**Table of minimum direct gaps: crystals with the zinc-blende structure**

For this sheet I ran PW91 calculations in FLEUR on 14 crystals with the zinc-blende structure. The table gives the resulting minimum direct gaps. All structures were first relaxed with PBE, and I used them as they were. I obtained the mean atomic mass from the formula of each crystal, not from the calculations.

```json
[
  {"crystal": "SiC", "minimum direct gap (eV)": 4.563, "mean atomic mass (u)": 20.0},
  {"crystal": "BP", "minimum direct gap (eV)": 3.425, "mean atomic mass (u)": 20.9},
  {"crystal": "BAs", "minimum direct gap (eV)": 3.267, "mean atomic mass (u)": 42.9},
  {"crystal": "AlP", "minimum direct gap (eV)": 3.083, "mean atomic mass (u)": 29.0},
  {"crystal": "ZnS", "minimum direct gap (eV)": 1.981, "mean atomic mass (u)": 48.7},
  {"crystal": "AlAs", "minimum direct gap (eV)": 1.733, "mean atomic mass (u)": 51.0},
  {"crystal": "GaP", "minimum direct gap (eV)": 1.553, "mean atomic mass (u)": 50.3},
  {"crystal": "AlSb", "minimum direct gap (eV)": 1.266, "mean atomic mass (u)": 74.4},
  {"crystal": "SiGe", "minimum direct gap (eV)": 1.237, "mean atomic mass (u)": 50.4},
  {"crystal": "ZnSe", "minimum direct gap (eV)": 1.117, "mean atomic mass (u)": 72.2},
  {"crystal": "ZnTe", "minimum direct gap (eV)": 1.030, "mean atomic mass (u)": 96.5},
  {"crystal": "CdS", "minimum direct gap (eV)": 1.001, "mean atomic mass (u)": 72.2},
  {"crystal": "InP", "minimum direct gap (eV)": 0.406, "mean atomic mass (u)": 72.9},
  {"crystal": "RuSi", "minimum direct gap (eV)": 0.404, "mean atomic mass (u)": 64.6}
]
```

The minimum direct gap is largest for SiC, with 4.563 eV, and smallest for RuSi, with 0.404 eV. The mean atomic mass and the minimum direct gap tend to move in opposite directions: where the mean atomic mass is higher, the minimum direct gap is mostly smaller. Not every pair follows this. For AlSb the mean atomic mass is 74.4 u and for RuSi it is 64.6 u, so AlSb has the higher mean atomic mass, yet the minimum direct gap of AlSb, 1.266 eV, is larger than that of RuSi, 0.404 eV. When I follow one element down its group, the minimum direct gap decreases without exception: BP 3.425 eV, AlP 3.083 eV, GaP 1.553 eV, InP 0.406 eV.